Results for crystals of space group I-4m2: elastic constant C12, static permittivity and Young's modulus

For 17 crystals of space group I-4m2, the elastic constant C12, static permittivity and Young's modulus were calculated with PBEsol using VASP, and the results are collected in the table below. The calculations cannot confirm that all of these crystals can be made. Some have so far been described only on paper.

```
crystal	C12 (GPa)	static relative permittivity	Young's modulus (GPa)
TiBN2Cl	152	38.65	85
Ti2SiGeO8	120	29.01	241
NaLiLu2O4	108	22.36	181
ZrHfO4	108	14.07	122
Hf2SiGeO8	81	13.22	262
Zr2SiGeO8	76	14.08	242
HfGe2SnO8	73	13.80	220
Ga2InB2N5	68	14.30	325
Al2GaN3	49	9.04	288
Al5As3P2	33	11.12	106
Mg2Zn3SeS4	32	8.33	62
AlGa2AsP2	30	12.72	118
MgZn2Se3	29	9.19	60
Mg3Te2Se	25	7.84	34
Mg2Zn2CdTe5	23	10.17	42
CsGaF4	9	6.09	20
KLiCdTe2	7	13.35	22
```

The elastic constant C12 and the static permittivity broadly move together: crystals with a higher elastic constant C12 mostly show a higher static permittivity. Compare Al2GaN3 with KLiCdTe2: the former has the higher elastic constant C12, at 49 GPa against 7 GPa, but its static permittivity of 9.04 is lower than the 13.35 of KLiCdTe2. The comparison of Hf2SiGeO8 with Ga2InB2N5 also runs counter to the trend. With 81 GPa, Hf2SiGeO8 has the higher elastic constant C12 (the value for Ga2InB2N5 is 68 GPa), but its static permittivity of 13.22 is lower than the 14.30 obtained for Ga2InB2N5. For the 3 entries that contain nitrogen, the mean static permittivity comes to 20.66. For all other entries it is 13.24.